For each of 17 crystals that contain nitrogen, we calculated the band gap and volume per atom with LDA, using GPAW, and the results are collected in the table below.

| crystal | structure | band gap (eV) | volume per atom (Å³) |
|---|---|---|---|
| Si3N4 | Fd-3m | 3.31 | 8.19 |
| LiZnN | half-Heusler | 0.93 | 9.18 |
| MoN | NiAs type | 0.00 | 9.54 |
| TaMoN2 | P-6m2 | 0.00 | 9.94 |
| TaNbN2 | Imm2 | 0.40 | 10.39 |
| ZrNbN2 | I4_1/amd | 0.00 | 10.81 |
| GaBN2 | Pmm2 | 2.17 | 10.89 |
| ZrNbCN | P4/mmm | 0.00 | 11.15 |
| AlP2N3 | P-3m1 | 0.00 | 11.71 |
| Li4NCl | R-3m | 1.62 | 11.94 |
| NbN | zinc blende | 0.00 | 12.76 |
| Hf2GeN4 | P2_1/m | 1.55 | 14.23 |
| Zr2N2O | I4/mmm | 1.54 | 16.97 |
| Al3As2N | Cmc2_1 | 1.47 | 17.21 |
| LaN | rock salt | 0.00 | 17.74 |
| Ga3As2N | Cmc2_1 | 0.73 | 17.89 |
| Ba3BiN | Pm-3m | 0.00 | 32.19 |

In this table the volume per atom and the band gap show no clear relation to each other. At one end of the range is Ba3BiN, whose volume per atom is largest in the table at 32.19 Å³, and at the other end is Si3N4, whose volume per atom is smallest, at 8.19 Å³.

As a rule, band gaps from LDA are smaller than measured band gaps. Volumes calculated with LDA tend to be slightly smaller than measured ones. As a result, the densities come out slightly too high.